# Calculated maximum gap near the Fermi level and maximum atomic spin moment of point defects in crystals that contain oxygen

Calculated values of maximum gap near the Fermi level and maximum atomic spin moment for 8 point defects in crystals that contain oxygen follow. Method: PBEsol. Program: VASP 6.6.1.

| crystal | crystal structure | defect | max. gap near the Fermi level (eV) | max. spin moment of an atom (μB) |
|---|---|---|---|---|
| Mg2P2O7 | C2/m | 16.7% Ge | 5.0 | 0.24 |
| Hf3TiO8 | P-43m | Ta-doped, cell of 48 atoms | 3.5 | 0.29 |
| La2O3 | C2/m | 16.7% Ba, −4.5% biaxial strain in the (11-20) plane | 3.2 | 0.41 |
| TiSiN2O | Cc | 25% Cl | 2.2 | 0.44 |
| Al3GaO6 | Cm | Pb-doped, cell of 30 atoms | 1.9 | 0.26 |
| Al2O3 | R-3c | 16.7% P | 1.3 | 0.34 |
| Ta2O5 | Cmmm | 5% N | 1.1 | 0.50 |
| BaSc2Se4O12 | P-1 | Fe-doped, cell of 38 atoms | 0.9 | 2.89 |

A larger maximum gap near the Fermi level mostly goes with a smaller maximum atomic spin moment in this table. La2O3 with 16.7% Ba has a larger maximum gap near the Fermi level than Pb-doped Al3GaO6 (3.2 eV against 1.9 eV). Its maximum atomic spin moment is nevertheless larger: 0.41 μB against 0.26 μB.

The same holds for TiSiN2O with 25% Cl against Al2O3 with 16.7% P: maximum gap near the Fermi level 2.2 eV against 1.3 eV, hence larger for TiSiN2O with 25% Cl, while the maximum atomic spin moment of TiSiN2O with 25% Cl (0.44 μB) is larger than the 0.34 μB of Al2O3 with 16.7% P. Mg2P2O7 with 16.7% Ge has the largest maximum gap near the Fermi level in the table (5.0 eV), and Fe-doped BaSc2Se4O12 has the smallest maximum gap near the Fermi level (0.9 eV).